Below are the calculated substitution energy, change in volume per atom and distance to the site's neighbours of 9 point defects in crystals that contain rhodium. The calculations used PBEsol as implemented in Quantum ESPRESSO 7.5.

```
crystal    crystal structure                                                               defect  substitution energy (eV)  change in volume (%)  mean distance to neighbours (Å)
Li4RhH4                 I4/m                                            F-doped, cell of 36 atoms                     -3.66                   2.6                           1.8042
Pt3Rh                 P4/mmm  Pd-doped, +2.4% biaxial strain in the (001) plane, cell of 32 atoms                      0.05                  -0.1                           2.7613
RhBO3                   R-3c                                           Ru-doped, cell of 40 atoms                      0.08                   0.2                           2.0207
Zr2Rh                 I4/mcm                                           Au-doped, cell of 24 atoms                      0.38                   0.7                           2.8258
RhTe2                   Pa-3                                            I-doped, cell of 24 atoms                      0.43                   0.6                           2.8313
Rh3Pb2Se2               R-3m                                           As-doped, cell of 28 atoms                      0.58                  -1.2                           2.6494
Rh                       fcc                                           Cd-doped, cell of 27 atoms                      0.73                   1.3                           2.7245
PtRhW6                P4/mmm                                           Au-doped, cell of 32 atoms                      1.17                   0.3                           2.8074
Rh2O3                   R-3c                                           Pt-doped, cell of 40 atoms                      1.79                   0.8                           2.0702
```

The substitution energy ranges from -3.66 eV for F-doped Li4RhH4 to 1.79 eV for Pt-doped Rh2O3. Knowing the substitution energy of a crystal in this set says little about its distance to the site's neighbours.